Mean nearest-neighbour distance and energy above the bulk of single layers: Calculated Values

Calculated with MACE-MPA-0+D3(BJ) in MACE 0.3.16, the mean nearest-neighbour distance and energy above the bulk of 13 single layers are collected in the table below.

```
crystal	mean nearest-neighbour distance (Å)	energy above the bulk (J/m²)
Sc2Te3	2.87	0.387
Bi2TeSe2	2.95	0.386
NbBr2O	2.26	0.280
SnSe2	2.72	0.386
MnReS4	2.27	0.594
InAgI4	2.94	0.249
Bi2Sb2Te4SeS	2.94	0.443
SI2O6	1.72	0.331
ZnIn2S4	2.43	0.480
BeCl2	2.26	0.205
CrBr2	2.53	0.273
HgI2	2.85	0.211
CdI2	3.01	0.218
```

The energy above the bulk and the mean nearest-neighbour distance vary here without an evident connection.